# Computed density of states near the Fermi level and work function of films with (001) faces

The following 14 films with (001) faces were calculated with r2SCAN in VASP. The table gives their density of states near the Fermi level and work function. All structures had previously been relaxed with PBEsol.

```
crystal,crystal structure,film,DOS within 0.2 eV of the Fermi level (states/eV per atom),work function (eV)
Ti(001),fcc,16.2 Å,1.796,4.09
Hf2Au(001),I4/mmm,17.3 Å,1.003,4.15
ZrNi(001),Cmcm,4.0 Å,0.986,3.96
TiPt(001),Pmma,14.5 Å,0.871,3.91
Nb2W5(001),C2/m,10.5 Å,0.764,3.84
Fe(001),fcc,3.4 Å,0.763,4.88
MgAl2Cu(001),Cmcm,3.5 Å,0.763,4.22
Zr3PbSb2(001),–,"8 Å, Pb at the surface",0.761,3.86
ZrTi4N5(001),I4/m,6.5 Å,0.433,2.60
Ti3CN2(001),Immm,13.5 Å,0.374,2.82
NiSi(001),Pmmn,4.7 Å,0.348,4.48
TaB(001),Cmcm,4.7 Å,0.333,3.89
AlPt(001),P2_13,7.3 Å,0.325,4.57
IrTe2(001),C2/m,8.8 Å,0.289,4.63
```

The work function and the density of states near the Fermi level show no clear relation in this table. At 1.796 states/eV per atom, the density of states near the Fermi level of Ti(001) is the highest in the set. The density of states near the Fermi level of IrTe2(001), 0.289 states/eV per atom, is the lowest.